**Mean nearest-neighbour distance, density of states near the Fermi level, formation energy and density of crystals that contain carbon from calculation**

All values of mean nearest-neighbour distance, density of states near the Fermi level, formation energy and density in the table refer to 9 crystals that contain carbon and were computed with VASP 6.6.1 at the PBE level.

| crystal | structure | mean nearest-neighbour distance (Å) | DOS within 0.2 eV of the Fermi level (states/eV per atom) | formation energy (eV/atom) | density (g/cm³) |
|---|---|---|---|---|---|
| Zr4WC5 | R-3m | 2.30 | 0.2 | −0.732 | 8.1 |
| Ta2VC3 | P-3m1 | 2.18 | 0.4 | −0.568 | 11.8 |
| HfCrC2 | R-3m | 2.16 | 0.6 | −0.359 | 10.0 |
| NbAlSiC | R3m | 2.26 | 0.3 | −0.217 | 5.0 |
| Co2PbCO | Fmmm | 2.03 | 0.5 | 0.041 | 7.6 |
| Si7C3 | R3m | 1.99 | 0.2 | 0.210 | 2.9 |
| Mn4AlGaC4 | C2/m | 1.92 | 0.7 | 0.279 | 5.8 |
| Si2Ge2SnC | Cm | 2.15 | 0.2 | 0.296 | 4.8 |
| TaSbC2 | P3m1 | 2.15 | 0.4 | 0.569 | 7.9 |

Among the crystals in the table, Zr4WC5 has the largest mean nearest-neighbour distance (2.30 Å), whereas Mn4AlGaC4 has the smallest (1.92 Å). A lower formation energy is mostly found in crystals whose mean nearest-neighbour distance is larger. This trend does not hold for every pair, however. Of TaSbC2 and Si7C3, TaSbC2 has the larger mean nearest-neighbour distance (2.15 Å against 1.99 Å), yet its formation energy (0.569 eV/atom) is higher than that of Si7C3 (0.210 eV/atom). The mean nearest-neighbour distance of HfCrC2 (2.16 Å) is close to that of TaSbC2 (2.15 Å), yet the two differ markedly in formation energy, with −0.359 eV/atom against 0.569 eV/atom. Compared with measurement, PBE usually gives slightly larger volumes and thus slightly too low densities.